Using VASP, I obtained the mean nearest-neighbour distance, density and maximum zone-centre phonon frequency without LO shift of 8 crystals of three elements at the r2SCAN level. These calculated values are listed in the table. The mean atomic mass is given for reference and comes from the chemical formula, not from any calculation.

| crystal | mean nearest-neighbour distance (Å) | mean atomic mass (u) | density (g/cm³) | max. phonon at Γ, no LO shift (cm⁻¹) |
|---|---|---|---|---|
| PbSnS2 (P4/mmm) | 2.95 | 97.51 | 6.31 | 126.16 |
| Sn3Te2Se (P-3m1) | 3.10 | 115.05 | 6.28 | 141.07 |
| RbLaS2 (R-3m) | 3.04 | 72.12 | 3.88 | 242.50 |
| Si2GeSn (R3m) | 2.45 | 61.88 | 4.25 | 390.25 |
| TiAlCo2 (P4/mmm) | 2.52 | 48.18 | 6.52 | 402.57 |
| ZrHfO4 (P-4m2) | 2.06 | 55.62 | 8.32 | 665.90 |
| GaBP2 (R3m) | 2.07 | 35.62 | 3.74 | 729.54 |
| ScAl2N3 (I-4m2) | 1.94 | 23.49 | 3.33 | 764.07 |

The maximum zone-centre phonon frequency without LO shift and the mean nearest-neighbour distance broadly run against each other in this table. A higher maximum zone-centre phonon frequency without LO shift usually comes with a smaller mean nearest-neighbour distance. The trend breaks down for Sn3Te2Se relative to PbSnS2. Its maximum zone-centre phonon frequency without LO shift is higher, at 141.07 cm⁻¹ against 126.16 cm⁻¹, but its mean nearest-neighbour distance is larger, at 3.10 Å against 2.95 Å.